# The gap between filled and empty levels and maximum shift of a host atom of point defects in crystals that contain sulfur

The table lists 11 point defects in crystals that contain sulfur with their gap between filled and empty levels and maximum shift of a host atom. All values were calculated with PBE+D3(BJ) in VASP 6.6.1.

\begin{tabular}{lrrrr}
\hline
crystal & crystal structure & defect & gap between filled and empty levels (eV) & max. shift of a host atom (Å) \\
\hline
TiSnSeS3 & P3m1 & Sn interstitial, cell of 25 atoms & 0.000 & 0.4 \\
Bi2Sb2Se3S3 & R3m & Se vacancy (site 2 of 3), cell of 29 atoms & 0.441 & 0.4 \\
Sb2TeSeS & R3m & S-on-Sb antisite (6-fold site), cell of 35 atoms & 0.000 & 0.2 \\
ZrHf3S8 & P-3m1 & H interstitial, cell of 37 atoms & 0.000 & 0.1 \\
HfS2 & CdI2 type & Cu interstitial, +1.5\% biaxial strain in the (0001) plane, cell of 28 atoms & 0.000 & 0.1 \\
Ga4Te2SeS & P3m1 & S-on-Se antisite, cell of 32 atoms & 0.210 & 0.0 \\
GaIn3Se3S & P3m1 & S-on-Se antisite (site 1 of 3), cell of 32 atoms & 0.469 & 0.0 \\
W2SeS3 & P3m1 & Se-on-S antisite (site 2 of 3), cell of 24 atoms & 0.823 & 0.0 \\
W2Se3S & P3m1 & S-on-Se antisite (site 3 of 3), cell of 24 atoms & 0.846 & 0.0 \\
Zr2Hf2SnS10 & P-3m1 & Zr-on-Hf antisite, cell of 45 atoms & 0.763 & 0.0 \\
WMoS4 & P-3m1 & Mo-on-W antisite, cell of 48 atoms & 0.793 & 0.0 \\
\hline
\end{tabular}

The mean gap between filled and empty levels is 0.821 eV for the 3 crystals that contain tungsten, and 0.235 eV for the others. As a tendency, the maximum shift of a host atom is smaller in crystals whose gap between filled and empty levels is larger. Compare the Se vacancy in Bi2Sb2Se3S3 with the H interstitial in ZrHf3S8. The gap between filled and empty levels is 0.441 eV for the Se vacancy in Bi2Sb2Se3S3 and 0.000 eV for the H interstitial in ZrHf3S8. The maximum shift of a host atom is 0.4 Å for the Se vacancy in Bi2Sb2Se3S3 and 0.1 Å for the H interstitial in ZrHf3S8, so it is larger for the crystal with the larger gap between filled and empty levels.